# Crystals that contain lead: minimum optical phonon frequency and minimum direct gap

The table lists the minimum optical phonon frequency and minimum direct gap of 16 crystals that contain lead. All values were calculated with r2SCAN in the unnamed plane-wave code.

\begin{tabular}{lrr}
\hline
crystal & min. optical phonon at Γ (cm⁻¹) & minimum direct gap (eV) \\
\hline
Zr3PbO4F6 (Fm-3m) & 55.70 & 3.9 \\
ZnCdPbO4 (Pmma) & 49.59 & 0.3 \\
ZrTiPb2O6 (Cm) & 32.38 & 3.2 \\
SrTiSnPbO6 (Pmm2) & -45.22 & 3.2 \\
SrTi2PbO6 (Amm2) & 27.90 & 3.0 \\
BaZr2PbO6 (Fm-3m) & -140.50 & 3.6 \\
TiPb2O6 (C222) & -73.32 & 1.9 \\
BaSrPb2O6 (Imm2) & -58.59 & 0.5 \\
SrTi2PbO6 (P4mm) & -71.64 & 2.9 \\
SiGe2PbO8 (Pmmm) & 34.08 & 1.1 \\
K2PbAs2 (Ibam) & 32.46 & 0.8 \\
GePb3O4 (I4mm) & -39.87 & 2.4 \\
ZrHfPb2O6 (P4/mmm) & -127.12 & 2.9 \\
TaAlPb2O6 (Fm-3m) & 13.47 & 3.2 \\
CaTi2PbO6 (Pmm2) & 83.88 & 3.2 \\
Sr2TiPbO6 (P4/mmm) & -243.25 & 1.5 \\
\hline
\end{tabular}

There is no clear link between the minimum optical phonon frequency and the minimum direct gap in these data. Of all entries, CaTi2PbO6 has the highest minimum optical phonon frequency: 83.88 cm⁻¹. At the other end is Sr2TiPbO6, with −243.25 cm⁻¹.

In this table a negative frequency stands for an imaginary one. An imaginary frequency means the structure is not stable in this form.